The band gaps of 11 crystals of space group Amm2 were calculated with PW91 by means of GPAW 26.7.0. The values are reported in the table below. The crystal structures had been relaxed beforehand with PBE. The mean atomic mass is included for comparison. It is obtained from the formula rather than from the calculations.

| crystal | mean atomic mass (u) | band gap (eV) |
|---|---|---|
| ZrTiSn2O6 | 47.3 | 1.5 |
| TiGe2SnO6 | 40.8 | 1.4 |
| CsNa2S3 | 45.8 | 1.2 |
| MgZn2CdO4 | 41.4 | 0.7 |
| Ag4SeS | 90.4 | 0.7 |
| Cu4SeS | 60.9 | 0.4 |
| Au4SeS | 149.8 | 0.2 |
| Si2Pb3C3 | 89.2 | 0.0 |
| MnFeNi5Pd | 63.8 | 0.0 |
| Ba2InBi | 149.6 | 0.0 |
| Hf3WO8 | 70.6 | 0.0 |

- When one element is exchanged for its heavier homologue down the group, as in Cu4SeS 0.4 eV, Ag4SeS 0.7 eV, Au4SeS 0.2 eV, the band gap does not change in a single direction.
- In general, a higher mean atomic mass is accompanied by a smaller band gap, although the relation is not strict.
- An exception is provided by Ag4SeS and MnFeNi5Pd. The mean atomic mass is higher for Ag4SeS, at 90.4 u compared with 63.8 u, yet the band gap of Ag4SeS is larger, at 0.7 eV compared with 0.0 eV.